# Table of formation energy, volume per atom and minimum direct gap for crystals of two elements

What follows are calculated formation energy, volume per atom and minimum direct gap for 7 crystals of two elements. I did the calculations in VASP 6.6.1 at the r2SCAN+rVV10 level. The column with the mean atomic mass is taken from the formula, not from the calculations.

```
crystal  structure  formation energy (eV/atom)  mean atomic mass (u)  volume per atom (Å³)  minimum direct gap (eV)
PbTe     NiAs type                      -0.464                   167                  34.7                      0.4
CrSe2     P6_3/mmc                      -0.426                    70                  19.0                      0.7
HgCl        I4/mmm                      -0.712                   118                  26.9                      3.3
BN             R3m                      -1.452                    12                   8.7                      5.4
SiH          P-3m1                       0.046                    15                  16.0                      2.4
WO3         P4/ncc                      -2.284                    58                  13.3                      1.5
SeO2          Aea2                      -0.608                    37                  15.6                      2.2
```

PbTe comes out on top in volume per atom at 34.7 Å³, while BN sits at the bottom with 8.7 Å³. I see a general trend: a larger volume per atom usually comes with a higher mean atomic mass. SiH and WO3 don't fit the trend. Although SiH has the larger volume per atom (16.0 Å³ versus 13.3 Å³), its mean atomic mass is lower: 15 u against 58 u.